Table: longitudinal speed of sound, mean nearest-neighbour distance and elastic constant C33 for crystals of space group R3m that contain oxygen

Below are 12 crystals of space group R3m that contain oxygen with their longitudinal speed of sound, mean nearest-neighbour distance and elastic constant C33. The values were calculated with SevenNet-l3i5, using SevenNet 0.13.0.

| crystal | longitudinal speed of sound (km/s) | mean nearest-neighbour distance (Å) | C33 (GPa) |
|---|---|---|---|
| Mg3Al2O6 | 8.5 | 1.9364 | 276.27 |
| Zn3Al2O6 | 7.0 | 1.9466 | 315.64 |
| Mg3GaInO6 | 6.7 | 1.9939 | 204.06 |
| Mg2ZnCdO4 | 6.5 | 2.1718 | 279.73 |
| AlInCdO4 | 5.9 | 2.0181 | 276.72 |
| ScInCdO4 | 5.7 | 2.1377 | 212.84 |
| Zr2Hf3NO4 | 5.6 | 2.2380 | 329.59 |
| BaSrTi2O6 | 5.5 | 2.0577 | 198.77 |
| SrHfO2F2 | 5.2 | 2.1862 | 171.34 |
| ZnCdO2 | 4.9 | 2.0513 | 200.14 |
| CdCuO2 | 4.5 | 2.0490 | 157.75 |
| HgSiSnO | 3.3 | 2.2621 | 88.57 |

There is a tendency for the longitudinal speed of sound to be higher in crystals whose elastic constant C33 is higher. An exception is Zr2Hf3NO4: its elastic constant C33 is higher than that of Mg3Al2O6 (329.59 GPa against 276.27 GPa), yet its longitudinal speed of sound is lower (5.6 km/s against 8.5 km/s). AlInCdO4 and Mg3GaInO6 do not fit the tendency either. With 276.72 GPa, the elastic constant C33 of AlInCdO4 is higher than the 204.06 GPa of Mg3GaInO6, but the longitudinal speed of sound of AlInCdO4 is lower, at 5.9 km/s against 6.7 km/s. The mean longitudinal speed of sound is 7.2 km/s for the 3 crystals that contain magnesium and 5.3 km/s for the remainder. Of the crystals in the table, Mg3Al2O6 has the highest longitudinal speed of sound, 8.5 km/s, and HgSiSnO the lowest longitudinal speed of sound, 3.3 km/s. Mg3Al2O6 and AlInCdO4 have nearly the same elastic constant C33 (276.27 GPa and 276.72 GPa) but clearly different longitudinal speeds of sound (8.5 km/s and 5.9 km/s). Some of these crystals exist only on paper, and calculations like these do not tell whether all of them can be made.